Calculated mean nearest-neighbour distance, density, basal-plane lattice thermal conductivity at 300 K and maximum zone-centre phonon frequency without LO shift for crystals that contain phosphorus

We calculated the mean nearest-neighbour distance, density, basal-plane lattice thermal conductivity at 300 K and maximum zone-centre phonon frequency without LO shift of 7 crystals that contain phosphorus with PET-OMat-S in UPET, and the table collects the results.

```
crystal,structure,mean nearest-neighbour distance (Å),density (g/cm³),basal-plane lattice thermal conductivity at 300 K (W/(m K)),"max. phonon at Γ, no LO shift (cm⁻¹)"
Ba2PI,R-3m,3.3510,4.3,1.5,198.6
Ca2PBr,R-3m,2.9338,2.9,2.5,255.6
In2AsP,P3m1,2.6103,5.0,29.9,286.3
GaIn2P3,I-4m2,2.4925,4.4,42.7,332.6
Al3Ga2InP6,P3m1,2.3997,3.3,33.9,450.1
Al4AsP3,P3m1,2.3988,2.7,52.5,446.7
GaBPN,P3m1,1.7879,4.3,119.5,871.6
```

Among these crystals, Ba2PI has the lowest basal-plane lattice thermal conductivity at 300 K, 1.5 W/(m K), while that of GaBPN is highest, 119.5 W/(m K). A larger mean nearest-neighbour distance tends to go with a lower basal-plane lattice thermal conductivity at 300 K in this table. GaIn2P3 and Al3Ga2InP6 go against this tendency: GaIn2P3 has the larger mean nearest-neighbour distance (2.4925 Å against 2.3997 Å), yet its basal-plane lattice thermal conductivity at 300 K, 42.7 W/(m K), is higher than that of Al3Ga2InP6, 33.9 W/(m K). Averaged over the 3 crystals that contain gallium, the basal-plane lattice thermal conductivity at 300 K is 65.4 W/(m K). For the remaining crystals the mean is 21.6 W/(m K).